**Density, lattice parameter a and formation energy across crystals of space group I-4m2 that contain antimony**

For this table we took 8 crystals of space group I-4m2 that contain antimony and ran PBE+D3(BJ) calculations in CP2K 2026.2 to get their density, lattice parameter a and formation energy. The mean atomic mass in the table was not a calculated result. It followed directly from the formula.

```
crystal    mean atomic mass (u)  density (g/cm³)   a (Å)  formation energy (eV/atom)
Ga2SbAsN2                  60.7              5.7  3.8150                       0.259
GaIn2Sb3                  110.8              5.5  4.5480                      -0.053
In3SbAs2                  102.7              5.5  4.4427                      -0.097
Ga2InSb3                  103.3              5.5  4.4542                      -0.091
Ga3SbAs2                   80.1              5.3  4.1376                      -0.204
AlSb2As3                   82.5              4.9  4.0032                       0.156
GaSb2AsP2                  75.0              4.8  3.8756                       0.157
Al5Sb3As2                  65.0              4.1  4.2251                      -0.204
```

As a tendency rather than a strict rule, the crystals with the larger lattice parameters a also had the higher mean atomic masses. Take Al5Sb3As2 and AlSb2As3. Al5Sb3As2 had a larger lattice parameter a (4.2251 Å vs. 4.0032 Å) but a lower mean atomic mass (65.0 u vs. 82.5 u), which went against the trend. The 3 crystals that contain indium had a mean lattice parameter a of 4.4816 Å, compared with 4.0113 Å for the others.